## Results for crystals of space group R3: volume per atom and net spin moment per atom

I computed the volume per atom and net spin moment per atom for 11 crystals of space group R3 with PBE+U, using VASP, and collect the results in the following table. The mean atomic mass is not a result of my calculations. It follows directly from the formula.

```
crystal         volume per atom (Å³)  net moment per atom (μB)  mean atomic mass (u)
Sr11Eu3Sn3As12                 30.11                      0.72                  92.2
KV3NiO9                        18.32                      0.14                  28.2
NbVPbO6                        13.80                      0.00                  49.7
Fe4B3C3O15                     12.99                      0.04                  21.3
CoSbO3                         12.25                      0.00                  45.7
Na3Li4VO6                      11.35                      0.00                  17.4
MnNi2BiO6                      11.32                      0.20                  47.7
VNi2TeO6                       11.14                      0.10                  39.2
Cr3InO6                        10.97                      0.90                  36.7
Ti2FeNiO6                      10.63                      0.00                  30.6
VCr3O6                         10.38                      0.10                  30.3
```

I looked for a connection between the net spin moment per atom and the mean atomic mass but see none that is clear.